### Work function and mean nearest-neighbour distance of films that contain cobalt

Listed are 9 films that contain cobalt with their work function and mean nearest-neighbour distance, as calculated with PBEsol in VASP.

| crystal | crystal structure | film | work function (eV) | mean nearest-neighbour distance (Å) |
|---|---|---|---|---|
| CaCo2P2(100) | I4/mmm | 3.8 Å | 4.0 | 2.2598 |
| CoSi(110) | CsCl type | 9.7 Å | 4.9 | 2.3239 |
| FeCo(11-20) | WC type | 6.1 Å | 4.1 | 2.3245 |
| Al2CoNi(001) | P2_1 | 9.1 Å | 4.5 | 2.3618 |
| Co3Pd(100) | Imm2 | 7.7 Å | 4.5 | 2.3831 |
| Co2Ir(001) | – | 10 Å, Ir at the surface | 5.6 | 2.4449 |
| Co2Pd(001) | – | 12 Å, Co at the surface | 4.3 | 2.4692 |
| CoCuSn2(10-10) | P-3m1 | 10.3 Å | 4.3 | 2.5193 |
| Al7Co(110) | P2/m | 7.2 Å | 4.1 | 2.5794 |

The mean nearest-neighbour distance of these crystals shows no clear dependence on their work function. Al7Co(110) has the largest mean nearest-neighbour distance in the table, at 2.5794 Å, and CaCo2P2(100) the smallest, at 2.2598 Å.